**Electron affinity and minimum direct gap of films that contain bismuth**

The electron affinity and minimum direct gap of 8 films that contain bismuth were calculated with PBE in GPAW 26.7.0 with local orbitals, and the results are collected in the following table.

| crystal | crystal structure | film | electron affinity (eV) | minimum direct gap (eV) |
|---|---|---|---|---|
| BiSb3Te5Se(010) | Cm | 6.4 Å | 4.357 | 0.24 |
| In2BiSb(11-20) | – | 7 Å, Bi at the surface | 3.974 | 0.30 |
| In6BiSb3As2(11-20) | – | 7 Å, As at the surface | 4.192 | 0.50 |
| In6BiSb3P2(11-20) | – | 7 Å, P at the surface | 4.246 | 0.50 |
| Ga2BiSb(11-20) | R3m | 9.0 Å | 3.750 | 0.52 |
| ZnSnBi2(11-20) | R3m | 4.7 Å | 3.869 | 0.59 |
| CaZrBi2(11-20) | R-3m | 4.3 Å | 3.628 | 0.77 |
| CdSnBiP(11-20) | R3m | 4.5 Å | 3.898 | 0.87 |

The electron affinity ranges from 3.628 eV for CaZrBi2(11-20) up to 4.357 eV for BiSb3Te5Se(010). If we order the crystals by electron affinity, the minimum direct gap mostly decreases along the list, so a larger electron affinity tends to come with a smaller minimum direct gap.

CdSnBiP(11-20) and Ga2BiSb(11-20) go against this tendency. CdSnBiP(11-20) has the larger electron affinity (3.898 eV against 3.750 eV), yet its minimum direct gap is larger: 0.87 eV against 0.52 eV. If we split the table, the 5 crystals that contain antimony come to a mean electron affinity of 4.104 eV, and the remaining ones to 3.798 eV.